The table below gives the energy above the bulk and ionisation energy of 7 sheets that contain chlorine. All values were obtained from PBE+D3(BJ) calculations carried out in Quantum ESPRESSO.

```
crystal,form,energy above the bulk (J/m²),ionisation energy (eV)
Mg2ZnCl6,single layer,0.20,7.928
Cd2HgCl6,2 layers,0.20,7.662
ZnCl2,2 layers,0.20,7.679
LiGaCl4,2 layers,0.21,7.780
AlAgCl4,3 layers,0.22,6.466
GaTeCl,3 layers,0.27,6.460
CuTe2Cl,single layer,0.44,4.976
```

Mg2ZnCl6 shows the highest ionisation energy (7.928 eV) and CuTe2Cl the lowest (4.976 eV). A higher ionisation energy is, on the whole, accompanied by a lower energy above the bulk. The comparison of LiGaCl4 with Cd2HgCl6 runs counter to this trend. Although LiGaCl4 has the higher ionisation energy of the two (7.780 eV against 7.662 eV), its energy above the bulk is higher (0.21 J/m² against 0.20 J/m²).